Here you will find 13 crystals of three elements, each with its maximum zone-centre phonon frequency without LO shift and elastic constant C12. None of these values are measured. They come from MACE-MPA-0 calculations run in MACE 0.3.16.

| crystal | max. phonon at Γ, no LO shift (cm⁻¹) | C12 (GPa) |
|---|---|---|
| V6PdSi (Pm-3) | 293.05 | 120 |
| HgPbS2 (R-3m) | 221.22 | 75 |
| FePd2Rh (Heusler) | 176.04 | 203 |
| Co3Ru2W (P3m1) | 236.05 | 196 |
| ZrHf4N5 (R-3m) | 460.25 | 181 |
| ZrCrN2 (P-6m2) | 506.28 | 71 |
| LiInPt2 (P4/mmm) | 337.98 | 100 |
| HgSnS2 (R-3m) | 166.32 | 67 |
| IrRuO4 (P-42_1m) | 625.71 | 220 |
| Ga2PN (P-4m2) | 355.84 | 39 |
| Al3SbAs2 (I-4m2) | 325.73 | 31 |
| Cr3Co3Bi2 (P-6m2) | 259.70 | 40 |
| ZrSi4C5 (R3m) | 811.98 | 124 |

The highest elastic constant C12 here is that of IrRuO4, 220 GPa, and the lowest is that of Al3SbAs2, 31 GPa. The elastic constant C12 and the maximum zone-centre phonon frequency without LO shift do not follow each other in any clear way here.